Results for films with (11-20) faces that contain nitrogen: surface energy, minimum direct gap and mean nearest-neighbour distance

This section reports surface energy, minimum direct gap and mean nearest-neighbour distance of 14 films with (11-20) faces that contain nitrogen, computed with PBEsol in the unnamed plane-wave code.

| crystal | crystal structure | film | surface energy (J/m²) | minimum direct gap (eV) | mean nearest-neighbour distance (Å) |
|---|---|---|---|---|---|
| GaAgBrN(11-20) | R3m | 5.0 Å | 0.640 | 0.796 | 2.080 |
| Sc3AlN4(11-20) | R-3m | 6.2 Å | 2.639 | 1.393 | 2.000 |
| YScInN3(11-20) | P3m1 | 6.6 Å | 2.028 | 0.914 | 2.138 |
| Al3InN4(11-20) | P3m1 | 6.4 Å | 1.814 | 1.516 | 1.860 |
| Al2In2P3N(11-20) | P3m1 | 7.7 Å | 0.690 | 1.182 | 2.251 |
| Al4PN3(11-20) | P3m1 | 6.5 Å | 1.081 | 1.414 | 1.888 |
| MgSiN2(11-20) | P3m1 | 6.2 Å | 1.078 | 1.880 | 1.763 |
| Mg3N2(11-20) | R-3c | 5.4 Å | 1.586 | 0.246 | 2.022 |
| GaAlN2(11-20) | R3m | 9.4 Å | 2.175 | 2.154 | 1.863 |
| ZrZnN2(11-20) | P3m1 | 8.2 Å | 1.593 | 2.189 | 1.959 |
| AlBN2(11-20) | R3m | 8.5 Å | 1.336 | 2.580 | 1.594 |
| AlGa4P2N3(11-20) | R3m | 6.8 Å | 0.660 | 1.267 | 2.004 |
| YAlInN3(11-20) | P3m1 | 9.7 Å | 1.694 | 0.520 | 2.054 |
| ScAlGaN3(11-20) | P3m1 | 9.7 Å | 1.633 | 1.956 | 1.906 |

- In this table the mean nearest-neighbour distance is largest for Al2In2P3N(11-20) and smallest for AlBN2(11-20), with values of 2.251 Å and 1.594 Å.
- A larger minimum direct gap mostly goes with a smaller mean nearest-neighbour distance in this set.
- A counterexample is Al2In2P3N(11-20) against Mg3N2(11-20): its minimum direct gap is larger (1.182 eV against 0.246 eV), but its mean nearest-neighbour distance of 2.251 Å is larger than the 2.022 Å of Mg3N2(11-20).